**Crystals of space group Immm compared by minimum direct gaps**

For 7 crystals of space group Immm we computed the minimum direct gaps at the HSE06@PBE level in GPAW 26.7.0. The results are given in the following table. All calculations start from structures relaxed with PBEsol. The mean atomic mass in the table comes straight from the formula, not from the calculations.

\begin{tabular}{lrr}
\hline
crystal & mean atomic mass (u) & minimum direct gap (eV) \\
\hline
NaLi2F3 & 15.6 & 9.8 \\
K2ZnO2 & 35.1 & 2.0 \\
SiGeSn2O8 & 38.8 & 3.3 \\
ZnCd2F6 & 44.9 & 5.4 \\
Zr2SN2 & 48.5 & 3.0 \\
RbO & 50.7 & 3.7 \\
CsO & 74.5 & 3.5 \\
\hline
\end{tabular}

Comparing the minimum direct gap with the mean atomic mass across the table shows no clear pattern. For the minimum direct gap, the range runs from 2.0 eV for K2ZnO2 up to 9.8 eV for NaLi2F3. If we take only the 4 crystals that contain oxygen, the mean minimum direct gap is 3.1 eV. For the rest it is 6.1 eV.